**Computed density of states near the Fermi level and work function for films with (001) faces**

Listed below are 15 films with (001) faces with their density of states near the Fermi level and work function, all calculated with LDA using CP2K. The crystal structures had been relaxed beforehand with a different method, PBEsol.

| crystal | crystal structure | film | DOS within 0.2 eV of the Fermi level (states/eV per atom) | work function (eV) |
|---|---|---|---|---|
| Ni(001) | fcc | 3.5 Å | 1.75 | 5.16 |
| TiAl(001) | C2/m | 4.3 Å | 1.47 | 4.02 |
| Fe(001) | bcc | 4.3 Å | 1.17 | 3.40 |
| ZrNi4As2(001) | P4_2/mnm | 9.3 Å | 0.83 | 4.68 |
| Fe4B3(001) | C2/c | 3.7 Å | 0.82 | 4.60 |
| TiSi2(001) | Fddd | 4.2 Å | 0.79 | 4.21 |
| VC(001) | rock salt | 14.4 Å | 0.57 | 4.78 |
| CoNiSiGe(001) | P2_1/m | 11.7 Å | 0.50 | 4.40 |
| Zr2TiN3(001) | Immm | 18.9 Å | 0.47 | 3.23 |
| ZnAl2(001) | Immm | 4.2 Å | 0.45 | 4.34 |
| TiN(001) | rock salt | 10.5 Å | 0.41 | 3.34 |
| CoNiSi4(001) | C2/m | 12.9 Å | 0.37 | 5.15 |
| Al3Cu2(001) | Immm | 13.9 Å | 0.32 | 4.20 |
| Ni2SiGe(001) | P2_1 | 9.2 Å | 0.32 | 4.61 |
| MoSi2(001) | I4/mmm | 15.7 Å | 0.26 | 4.68 |

Of all entries, Ni(001) has the highest density of states near the Fermi level (1.75 states/eV per atom) and MoSi2(001) the lowest density of states near the Fermi level (0.26 states/eV per atom). Within this table, the density of states near the Fermi level cannot be read from the work function. With a work function of 3.40 eV, Fe(001) is close to TiN(001) at 3.34 eV. The density of states near the Fermi level of Fe(001), 1.17 states/eV per atom, differs clearly from the 0.41 states/eV per atom of TiN(001).